Crystals that contain gallium: volume per atom and density

We run PET-MAD-S 1.6 calculations in UPET on 11 crystals that contain gallium and collect their volume per atom and density in the table below. The formula alone fixes the mean atomic mass, so that column needs no calculation.

```
crystal            volume per atom (Å³)  mean atomic mass (u)  density (g/cm³)
Ga3InO6 (Cm)                      11.38                  42.0             6.13
GaAs2N3 (Pm)                      14.14                  43.6             5.12
GaInO3 (R-3)                      11.13                  46.5             6.94
GaInN2 (Pmn2_1)                   13.33                  53.1             6.62
Ga2In3N5 (C2/m)                   11.36                  55.4             8.10
GaAl3As4 (Cm)                     22.93                  56.3             4.08
Ga2AsN (P-4m2)                    16.51                  57.1             5.74
Ga2In2AsP3 (Pm)                   23.61                  67.1             4.72
ZnGaCuSe3 (Cm)                    22.19                  72.6             5.43
Al2GaInSbAs3 (Cm)                 25.76                  73.1             4.71
GaIn5As3P3 (Cm)                   26.11                  80.1             5.10
```

Of all these crystals, GaInO3 shows the smallest volume per atom at 11.13 Å³, while GaIn5As3P3 reaches 26.11 Å³, the largest volume per atom here. Volume per atom and density tend to pull in opposite directions here: a larger volume per atom usually comes with a lower density. Not every pair follows it. GaIn5As3P3 has a volume per atom of 26.11 Å³ and GaAl3As4 one of 22.93 Å³, but the density of GaIn5As3P3 is 5.10 g/cm³, which is higher than the 4.08 g/cm³ of GaAl3As4. GaIn5As3P3 wins on density over GaAl3As4 despite its larger volume per atom, because its atoms weigh more on average (80.1 u against 56.3 u). Density is mean atomic mass divided by volume per atom, and here the mass wins. The volume per atom doesn't separate Ga3InO6 from Ga2In3N5 (11.38 Å³ against 11.36 Å³), but the density does: 6.13 g/cm³ against 8.10 g/cm³. Among these crystals, 6 contain arsenic. Their volume per atom averages 21.51 Å³, compared with 13.88 Å³ for the others.